## Crystals of space group R3m that contain phosphorus: band gaps

The table lists the band gaps of 9 crystals of space group R3m that contain phosphorus, calculated with PBEsol in SIESTA. Before these calculations, each structure was relaxed with PBE. The mean atomic mass is taken from the formula, not from any calculation.

```
crystal     mean atomic mass (u)  band gap (eV)
B2PN                          17           0.24
Ti2AlNi2P                     45           0.37
Ti2AlPd2P                     61           0.55
Ga4As3P                       67           0.47
TaNb3P3C                      71           0.00
Al2In3As4P                    73           0.19
Ga2SbP                        73           0.00
Zr2Co2SbP                     76           1.06
Ti2AlPt2P                     91           0.65
```

Knowing the mean atomic mass says little here about the band gap. The band gap grows steadily as one element is replaced by the next heavier member of its group (Ti2AlNi2P 0.37 eV, Ti2AlPd2P 0.55 eV, Ti2AlPt2P 0.65 eV).